# Calculated Poisson's ratio, elastic constant C11 and Young's modulus for crystals of two elements

The table below lists the Poisson's ratio, elastic constant C11 and Young's modulus of 16 crystals of two elements, which I calculated with LDA in the unnamed plane-wave code.

| crystal | structure | Poisson's ratio | C11 (GPa) | Young's modulus (GPa) |
|---|---|---|---|---|
| HfN | rock salt | 0.254 | 694 | 448.55 |
| WO3 | ReO3 type | 0.279 | 684 | 346.32 |
| OsO3 | ReO3 type | 0.291 | 672 | 337.56 |
| VB | rock salt | 0.246 | 622 | 399.26 |
| MoO3 | ReO3 type | 0.283 | 609 | 309.39 |
| IrO2 | Pa-3 | 0.301 | 531 | 420.93 |
| GaN | P-6m2 | 0.300 | 442 | 125.48 |
| LiPt7 | Fm-3m | 0.335 | 373 | 269.06 |
| MnMo | CsCl type | 0.395 | 365 | 191.62 |
| ThRh3 | Cu3Au type | 0.308 | 315 | 240.20 |
| GeS | rock salt | 0.202 | 211 | 136.50 |
| GeSe | rock salt | 0.203 | 198 | 125.96 |
| PbS | rock salt | 0.274 | 162 | 87.86 |
| Tl4C3 | R-3m | 0.325 | 157 | 89.59 |
| LiAg7 | Fm-3m | 0.350 | 147 | 107.62 |
| Mg2Ge | antifluorite | 0.174 | 119 | 110.08 |

The elastic constant C11 ranged from 119 GPa for Mg2Ge up to 694 GPa for HfN. There was a general tendency for a higher elastic constant C11 to go with a higher Young's modulus. OsO3 and IrO2 did not fit this. The elastic constant C11 of OsO3 was higher (672 GPa against 531 GPa), but its Young's modulus was lower, 337.56 GPa against 420.93 GPa. Averaged over the 4 crystals that contain oxygen, the elastic constant C11 was 624 GPa. For the others the mean was 317 GPa.